### Computed band gap, formation energy and effective hole mass for crystals that contain aluminium

What follows is a set of 10 crystals that contain aluminium, with the band gap, formation energy and effective hole mass of each worked out by calculation with PBEsol in Quantum ESPRESSO 7.5.

| crystal | band gap (eV) | formation energy (eV/atom) | hole mass (mₑ) |
|---|---|---|---|
| Al3InAs2P2 (P3m1) | 0.811 | -0.3946 | 0.249 |
| AlGaIn4P6 (P1) | 0.971 | -0.2854 | 0.179 |
| ScAl3In4N8 (Pm) | 0.996 | -0.7127 | 0.588 |
| Al3Ga2P4N (Cm) | 1.027 | -0.5394 | 0.310 |
| Al3InAs2P2 (Fmm2) | 1.170 | -0.4228 | 0.238 |
| Al4Ga2As3P3 (Pm) | 1.173 | -0.4481 | 0.232 |
| AlGa5P6 (P31m) | 1.395 | -0.4271 | 0.284 |
| Zn2AlCuS4 (I-42m) | 1.670 | -0.8312 | 0.555 |
| ScAl2InN4 (P2/m) | 1.843 | -1.0813 | 0.539 |
| Y2AlGaO6 (R-3) | 4.980 | -3.0834 | 1.068 |

As a loose trend, the formation energy is lower in those crystals whose effective hole mass is larger. One pair that breaks the pattern is Al3InAs2P2 (P3m1) and Al4Ga2As3P3. Although Al3InAs2P2 (P3m1) has a larger effective hole mass (0.249 mₑ, compared with 0.232 mₑ for Al4Ga2As3P3), its formation energy is higher (-0.3946 eV/atom, compared with -0.4481 eV/atom).